Computed values of volume per atom and density for crystals of space group P-3m1

The following table contains calculated volume per atom and density for 12 crystals of space group P-3m1. The calculations used rVV10 as implemented in the unnamed code. Values of the mean atomic mass were not calculated but follow from the composition stated in the formula.

```
crystal   mean atomic mass (u)  volume per atom (Å³)  density (g/cm³)
SbTe                     124.7                  33.9             6.11
GeSnTe4                  117.0                  31.2             6.23
NbTe                     110.3                  23.7             7.74
SnTeSe                   108.4                  30.9             5.83
GeSnSe4                   84.5                  25.2             5.58
Zr3HfS8                   59.1                  23.0             4.27
GeSnS4                    53.3                  22.0             4.02
Ge2Sb2O5                  52.1                  15.2             5.68
Al2Ge2O5                  31.0                  11.4             4.50
ScBP2                     29.4                  15.5             3.16
AlBP2                     24.9                  14.3             2.90
FeH2O2                    18.0                   8.4             3.55
```

The volume per atom ranges from 8.4 Å³ for FeH2O2 to 33.9 Å³ for SbTe. The table shows a tendency for the volume per atom to rise with the mean atomic mass. Although NbTe has a higher mean atomic mass than SnTeSe (110.3 u and 108.4 u), its volume per atom of 23.7 Å³ is smaller than the 30.9 Å³ of SnTeSe. In the series GeSnS4 22.0 Å³, GeSnSe4 25.2 Å³, GeSnTe4 31.2 Å³, in which one element is replaced by the next member of its group, the volume per atom rises at each step.